### Calculated lattice parameter a and band gap on the k-point mesh for crystals of space group Imma that contain fluorine

The lattice parameter a and band gap on the k-point mesh of 8 crystals of space group Imma that contain fluorine are tabulated below. I obtained them from calculations with PBE+U, carried out in VASP. A gap below 0.1 eV counts as zero. The column with the mean atomic mass comes from the formula alone.

```
crystal    a (Å)  mean atomic mass (u)  gap on the k-point mesh (eV)
K2FeCoF7    7.64                  29.6                          2.32
KCoNiF6     7.22                  30.1                          1.37
Na2CdFeF7   7.65                  31.6                          3.48
KCoCuF5     6.14                  32.1                          0.59
MnInCu2F7   7.99                  39.1                          0.29
RbMnAgF6    7.49                  40.3                          0.00
RbVPtF6     7.31                  49.5                          0.60
NaMnHg2F7   7.70                  55.6                          1.07
```

Mean atomic mass and lattice parameter a do not appear to be related in any obvious way here. I split the table into the 3 crystals that contain potassium and the remainder. The mean lattice parameter a is 7.00 Å in the first group and 7.63 Å in the second. The lattice parameter a ranges from 6.14 Å for KCoCuF5 to 7.99 Å for MnInCu2F7.